# Crystals that contain nickel: net spin moment per atom and density of states near the Fermi level

In this exercise we work with 11 crystals that contain nickel, whose net spin moment per atom and density of states near the Fermi level were computed at the PBEsol+SOC level in VASP. The crystal structures used here had previously been relaxed with PBEsol. Unlike the other columns, the mean atomic mass comes from the chemical formula, not from the calculations.

<table>
<tr><th>crystal</th><th>structure</th><th>net moment per atom (μB)</th><th>DOS within 0.2 eV of the Fermi level (states/eV per atom)</th><th>mean atomic mass (u)</th></tr>
<tr><td>FeCo2Ni</td><td>P4/mmm</td><td>1.6</td><td>0.9</td><td>58.1</td></tr>
<tr><td>CoNi2</td><td>CdI2 type</td><td>1.0</td><td>1.2</td><td>58.8</td></tr>
<tr><td>Co4Ni</td><td>C2/m</td><td>1.4</td><td>1.1</td><td>58.9</td></tr>
<tr><td>MnAlNiRh</td><td>Pmmm</td><td>1.1</td><td>0.4</td><td>60.9</td></tr>
<tr><td>MnZnNiRh</td><td>Pmmm</td><td>1.0</td><td>0.5</td><td>70.5</td></tr>
<tr><td>Co2NiAg</td><td>P4/mmm</td><td>1.0</td><td>1.4</td><td>71.1</td></tr>
<tr><td>MnGaNiRh</td><td>Pmmm</td><td>1.1</td><td>0.4</td><td>71.6</td></tr>
<tr><td>Co2NiSn</td><td>P4/mmm</td><td>0.5</td><td>1.3</td><td>73.8</td></tr>
<tr><td>AlFeNiIr</td><td>Pmmm</td><td>0.9</td><td>0.9</td><td>83.4</td></tr>
<tr><td>Co2NiIr</td><td>P4/mmm</td><td>1.0</td><td>1.3</td><td>92.2</td></tr>
<tr><td>NiAu</td><td>R-3m</td><td>0.2</td><td>1.3</td><td>127.8</td></tr>
</table>

At the top of the range stands FeCo2Ni, with a net spin moment per atom of 1.6 μB. At the bottom stands NiAu, with 0.2 μB. Next, set mean atomic mass against net spin moment per atom. On the whole, the crystals with a higher mean atomic mass are those with a smaller net spin moment per atom. MnGaNiRh runs against this trend. Its mean atomic mass is higher than that of CoNi2 (71.6 u against 58.8 u), yet its net spin moment per atom is larger (1.1 μB against 1.0 μB). Turning to Co2NiIr and Co2NiSn, we meet another exception. The mean atomic mass is higher for Co2NiIr (92.2 u) than for Co2NiSn (73.8 u), yet the net spin moment per atom of Co2NiIr is larger, at 1.0 μB compared with 0.5 μB for Co2NiSn.